SIESTA 5.4.2 calculations with LDA give the maximum atomic spin moment and density of states near the Fermi level listed here for 8 point defects in crystals that contain vanadium. All geometries come from an earlier relaxation with PBE+D3(BJ).

| crystal | crystal structure | defect | max. spin moment of an atom (μB) | DOS within 0.4 eV of the Fermi level (states/eV per atom) |
|---|---|---|---|---|
| V2TeSeS2 | P3m1 | V vacancy (next to 6 S), cell of 35 atoms | 0.79 | 0.62 |
| VSe2 | CdI2 type | Cl-doped, +1.5% biaxial strain in the (0001) plane, cell of 24 atoms | 0.78 | 0.68 |
| TaVS4 | P-6m2 | Sb-doped, cell of 24 atoms | 0.50 | 0.57 |
| VWSe2S2 | P3m1 | Sb-doped, cell of 24 atoms | 0.49 | 0.53 |
| VMoS4 | P-6m2 | As-doped, cell of 24 atoms | 0.04 | 0.46 |
| VWSeS3 | P3m1 | Cr-doped, cell of 24 atoms | 0.04 | 0.35 |
| VWTe2S2 | P-6m2 | 12.5% Sb | 0.00 | 0.49 |
| VWS4 | P-6m2 | S vacancy (next to 3 V), cell of 23 atoms | 0.00 | 0.25 |

The 4 crystals that contain tungsten have a mean maximum atomic spin moment of 0.13 μB, the others one of 0.53 μB. The density of states near the Fermi level and the maximum atomic spin moment tend to rise together: a higher density of states near the Fermi level mostly comes with a larger maximum atomic spin moment. The trend fails for VWTe2S2 with 12.5% Sb against Cr-doped VWSeS3. Density of states near the Fermi level: 0.49 states/eV per atom and 0.35 states/eV per atom. Maximum atomic spin moment: 0.00 μB and 0.04 μB. So VWTe2S2 with 12.5% Sb has the higher density of states near the Fermi level, yet its maximum atomic spin moment is smaller.